## Point defects in crystals that contain sulfur: maximum gap near the Fermi level and defect formation energy

The following table presents calculated values of the maximum gap near the Fermi level and defect formation energy for 15 point defects in crystals that contain sulfur. The calculations were performed in VASP with PBEsol.

```
crystal     crystal structure                                                            defect  max. gap near the Fermi level (eV)  defect formation energy (eV)
Be4CdSe2S3                R3m                                  O interstitial, cell of 31 atoms                               1.439                         -0.97
PtSeS                       –                         S-on-Pt antisite, sheet, cell of 36 atoms                               0.884                          2.11
Cd2SeS                   P3m1                         S vacancy (site 3 of 3), cell of 35 atoms                               0.869                          2.72
MgS                    P6_3mc                        Mg vacancy (site 1 of 2), cell of 31 atoms                               2.550                          3.16
BaNa4S2Br2             P4/mmm                                  O interstitial, cell of 37 atoms                               2.076                         -1.13
Mg3ZnS4                 Pm-3m                                      Zn vacancy, cell of 31 atoms                               1.664                          2.44
AlInS3               P6_3/mmc                                 In interstitial, cell of 31 atoms                               0.291                          2.19
Na2Cd3S4                P-43m                        Na vacancy (site 2 of 2), cell of 35 atoms                               1.349                          3.59
Sn2SO3                   R-3m                  S-on-Sn antisite (6-fold site), cell of 24 atoms                               1.666                          3.72
W2MoS6                      –  Mo-on-S antisite (next to 2 Mo and 1 W), sheet, cell of 27 atoms                               0.529                          5.83
Zn2SeS                     Cm                        Zn vacancy (site 1 of 6), cell of 35 atoms                               1.590                          3.23
ZnS                       R3m                         S vacancy (site 3 of 5), cell of 39 atoms                               1.784                          3.64
Zn6Te2SeS3               Pmm2                                 Li interstitial, cell of 25 atoms                               0.983                          0.50
Ge3TeSeS                 P3m1                               Te-on-Se antisite, cell of 24 atoms                               0.216                          0.45
CdZnS2                   P3m1                                  S interstitial, cell of 33 atoms                               1.002                          1.52
```

There is no evident relation in this table between the maximum gap near the Fermi level of a crystal and its defect formation energy. Of the crystals in the table, the Mg vacancy in MgS has the largest maximum gap near the Fermi level (2.550 eV) and the Te-on-Se antisite in Ge3TeSeS the smallest (0.216 eV).